The table below lists the shear modulus and lattice parameter a of 11 crystals of the Cu3Au type, calculated with r2SCAN in VASP.

| crystal | shear modulus (GPa) | a (Å) |
|---|---|---|
| Ni3Si | 117.2 | 3.4660 |
| Au3Rh | 22.5 | 4.0479 |
| FePd3 | 74.5 | 3.8628 |
| VRh3 | 168.3 | 3.7789 |
| Th3Y | 34.4 | 5.0604 |
| Th3Sc | 31.3 | 4.9745 |
| AlCu3 | 48.7 | 3.6454 |
| Ni3Sn | 86.8 | 3.6892 |
| SrCa3 | 7.4 | 5.7083 |
| Ni3Ge | 95.8 | 3.5364 |
| LaIn3 | 31.1 | 4.7680 |

As a general tendency, a larger lattice parameter a goes with a lower shear modulus in this table. One exception: Th3Y has the larger lattice parameter a (5.0604 Å against 4.0479 Å for Au3Rh), yet its shear modulus (34.4 GPa) is higher than that of Au3Rh (22.5 GPa).

Comparing VRh3 with AlCu3 gives another exception. The lattice parameter a is larger for VRh3 (3.7789 Å, compared with 3.6454 Å for AlCu3), yet the shear modulus of VRh3 is higher (168.3 GPa, compared with 48.7 GPa for AlCu3). Shear modulus decreases at every step of the series Ni3Si 117.2 GPa, Ni3Ge 95.8 GPa, Ni3Sn 86.8 GPa, where a single element moves down its group. Of the crystals in the table, 3 contain nickel. Their mean shear modulus is 99.9 GPa, compared with 52.3 GPa for the remainder. Shear modulus ranges from 7.4 GPa for SrCa3 up to 168.3 GPa for VRh3.